## Calculated elastic constant C44 and Poisson's ratio of crystals of space group R-3m that contain nitrogen

Listed are 11 crystals of space group R-3m that contain nitrogen with their elastic constant C44 and Poisson's ratio, each calculated with PET-MAD-S 1.6 in UPET.

| crystal | C44 (GPa) | Poisson's ratio |
|---|---|---|
| Nb3Mo2N5 | 126.2 | 0.4219 |
| Zr5SiN8 | 59.0 | 0.3203 |
| Hf5SiN8 | 71.7 | 0.3095 |
| Ti5SiN8 | 81.8 | 0.3051 |
| Al2In5N7 | 108.4 | 0.2701 |
| Y5Al2N7 | 121.5 | 0.2611 |
| Si3Pb3N8 | 102.2 | 0.2535 |
| ZrHfTi2N4 | 180.6 | 0.2408 |
| ScTiN2 | 181.2 | 0.2051 |
| Al4GaN5 | 160.2 | 0.1903 |
| YSc4N5 | 155.7 | 0.1692 |

Crystals with a higher elastic constant C44 tend to have a lower Poisson's ratio. A counterexample is Nb3Mo2N5, whose elastic constant C44 of 126.2 GPa is higher than the 81.8 GPa of Ti5SiN8, while its Poisson's ratio, 0.4219, is higher than the 0.3051 found for Ti5SiN8. Of the crystals listed, ScTiN2 has the highest elastic constant C44, at 181.2 GPa, and Zr5SiN8 the lowest elastic constant C44, at 59.0 GPa. Along the series Ti5SiN8 81.8 GPa, Zr5SiN8 59.0 GPa, Hf5SiN8 71.7 GPa, in which one element moves down its group, the elastic constant C44 does not change in one direction. The mean elastic constant C44 is 78.7 GPa for the 4 crystals that contain silicon and 147.7 GPa for all others.